## Table of mean nearest-neighbour distance, lattice parameter c and density for crystals of space group P-4m2 that contain oxygen

The mean nearest-neighbour distance, lattice parameter c and density of 7 crystals of space group P-4m2 that contain oxygen are tabulated below. I obtained them from calculations with WC, carried out in Quantum ESPRESSO.

```
crystal,mean nearest-neighbour distance (Å),c (Å),density (g/cm³)
LaNbO4,2.1568,5.701,6.597
ZrHfO4,2.0739,5.168,8.368
LuNbO4,2.0502,5.236,8.486
ScNbO4,2.0051,5.151,5.369
ZrTiO4,1.9861,5.158,5.384
MgZnO2,1.9710,4.480,4.267
NbAlO4,1.9029,5.117,5.226
```

LaNbO4 has the largest lattice parameter c in the table, at 5.701 Å, and MgZnO2 the smallest lattice parameter c, at 4.480 Å. In general, a larger lattice parameter c goes with a larger mean nearest-neighbour distance in this set, with some exceptions. I find that LuNbO4 and ZrHfO4 break the tendency. LuNbO4 has the larger lattice parameter c (5.236 Å to 5.168 Å), while its mean nearest-neighbour distance, 2.0502 Å, is smaller than that of ZrHfO4, 2.0739 Å. The 4 crystals that contain niobium have a mean lattice parameter c of 5.301 Å. For the others the mean is 4.935 Å.